The table lists the elastic constant C11, transverse speed of sound and minimum direct gap of 6 crystals that contain caesium, calculated with vdW-DF-C09 in SIESTA 5.4.2.

```
crystal,C11 (GPa),transverse speed of sound (km/s),minimum direct gap (eV)
Cs2ClF (P4/mbm),41.6,1.64,5.2
Cs2BrF (P4/mbm),33.4,1.47,4.4
Cs2HgSe (Heusler),29.8,1.31,2.0
CsKCdSe2 (P-4m2),36.0,1.28,1.1
Cs2HgS (Heusler),30.2,1.27,2.0
Cs2HgTe (Heusler),25.5,1.25,2.2
```

Where the transverse speed of sound is higher, the elastic constant C11 is mostly higher as well. The tendency fails for Cs2BrF compared with CsKCdSe2: transverse speed of sound 1.47 km/s against 1.28 km/s, yet elastic constant C11 33.4 GPa against 36.0 GPa, so its elastic constant C11 is lower despite its higher transverse speed of sound. Down the group, the transverse speed of sound changes without a steady direction: Cs2HgS 1.27 km/s, Cs2HgSe 1.31 km/s, Cs2HgTe 1.25 km/s.